## Calculated elastic constant C13, Debye temperature and Young's modulus of crystals of four elements

We calculated the elastic constant C13, Debye temperature and Young's modulus of 16 crystals of four elements. The calculations used PET-OMat-S and were run in UPET 0.3.1.

```
crystal	C13 (GPa)	elastic Debye temperature (K)	Young's modulus (GPa)
Cr4W3MoN8 (P-3m1)	213.6	660.8	468.7
HfNb2CrC4 (R3m)	159.7	621.9	382.1
Si5Ge3Sn3C5 (R3m)	55.0	466.1	156.1
Sc3Al3Ga2Ir (P-62m)	71.0	434.9	164.7
TaAlCoNi (P4mm)	144.2	402.2	219.1
HfSi3Ge2C2 (P3m1)	68.3	382.2	119.7
MgCu2SiS4 (I-42m)	62.0	370.9	78.6
Ni5Ru3Si2Ge2 (P3m1)	140.5	355.5	147.8
TaCuRhRu (P4mm)	151.9	340.1	211.4
AlIn6As2P5 (R3m)	30.8	286.9	77.6
Zn2CdSe2S (I-4m2)	44.8	252.2	62.2
KLiMnS2 (I-4m2)	12.8	245.6	28.2
NaBiSeS (R3m)	21.8	225.0	55.8
LaZn2GaAs (P4/nmm)	50.9	221.8	59.6
GdYPt2Bi2 (R3m)	55.3	214.3	106.1
MgHg4Te2Se3 (R3m)	23.6	148.4	36.2
```

At the top of the range in Young's modulus is Cr4W3MoN8, with 468.7 GPa. At the bottom is KLiMnS2, with 28.2 GPa. In general, a higher elastic constant C13 goes with a higher Young's modulus. HfSi3Ge2C2 and Si5Ge3Sn3C5 go against this. HfSi3Ge2C2 has a higher elastic constant C13 (68.3 GPa against 55.0 GPa), yet its Young's modulus is lower (119.7 GPa against 156.1 GPa). LaZn2GaAs and AlIn6As2P5 also break the trend. LaZn2GaAs has the higher elastic constant C13 (50.9 GPa against 30.8 GPa), but its Young's modulus is lower (59.6 GPa against 77.6 GPa).